Here are the calculated lattice parameter a and density of 6 crystals of the Cu3Au type. Method: PBE, run in VASP. The mean atomic mass is not a calculated result. It follows from the formula.

| crystal | a (Å) | density (g/cm³) | mean atomic mass (u) |
|---|---|---|---|
| Dy3Hf | 4.7424 | 10.37 | 166.50 |
| BeTe3 | 4.6568 | 6.44 | 97.95 |
| SrI3 | 5.3603 | 5.05 | 117.08 |
| CsCr3 | 4.8011 | 4.33 | 72.22 |
| Cs3Cu | 6.4461 | 2.83 | 115.57 |
| Ca3Sc | 5.2873 | 1.86 | 41.30 |

A larger lattice parameter a tends to go with a lower density. Dy3Hf is an exception. Its lattice parameter a is larger than that of BeTe3 (4.7424 Å against 4.6568 Å), but its density is higher (10.37 g/cm³ against 6.44 g/cm³).